**Calculated surface energy and mean nearest-neighbour distance for films with (111) faces**

The table below gives the surface energy and mean nearest-neighbour distance of 16 films with (111) faces, calculated with PET-OMat-S in UPET.

| crystal | crystal structure | film | surface energy (J/m²) | mean nearest-neighbour distance (Å) |
|---|---|---|---|---|
| Ba2Si(111) | antifluorite | 18.5 Å | 0.27 | 3.489 |
| YPb3(111) | Cu3Au type | 8.5 Å | 0.34 | 3.280 |
| Na2Te(111) | antifluorite | 8.4 Å | 0.17 | 3.127 |
| Au(111) | fcc | 9.4 Å | 0.64 | 2.930 |
| LaPd3(111) | Cu3Au type | 4.8 Å | 0.93 | 2.836 |
| Pd(111) | fcc | 20.5 Å | 1.26 | 2.784 |
| PdPt3(111) | Cu3Au type | 6.9 Å | 1.50 | 2.782 |
| Mg2Ge(111) | antifluorite | 7.4 Å | 0.57 | 2.740 |
| NiW3(111) | Cu3Au type | 11.2 Å | 2.72 | 2.709 |
| CuRu3(111) | Cu3Au type | 8.6 Å | 1.86 | 2.566 |
| Al3Co(111) | Cu3Au type | 8.7 Å | 0.86 | 2.563 |
| Cu3Pt(111) | Cu3Au type | 4.2 Å | 1.50 | 2.560 |
| Fe3Pd(111) | Cu3Au type | 6.5 Å | 1.85 | 2.556 |
| Ni(111) | fcc | 14.0 Å | 2.04 | 2.467 |
| NiCu3(111) | Cu3Au type | 4.1 Å | 1.62 | 2.447 |
| Fe(111) | fcc | 15.7 Å | 2.49 | 2.444 |

Of all the crystals listed, NiW3(111) has the highest surface energy (2.72 J/m²) and Na2Te(111) the lowest (0.17 J/m²). As a rule, the crystals with a higher surface energy have a smaller mean nearest-neighbour distance, though the rule is not strict. A counterexample is NiW3(111), which has a higher surface energy than NiCu3(111) (2.72 J/m² against 1.62 J/m²) and still a mean nearest-neighbour distance that is larger (2.709 Å against 2.447 Å). PdPt3(111) and Al3Co(111) likewise do not follow the tendency. With 1.50 J/m², PdPt3(111) has the higher surface energy (compared with 0.86 J/m² for Al3Co(111)), but the mean nearest-neighbour distance of PdPt3(111) is larger, 2.782 Å as opposed to 2.563 Å. It helps to group the crystals. Those that contain nickel, 3 in all, have a mean surface energy of 2.13 J/m², while the others come to 1.10 J/m².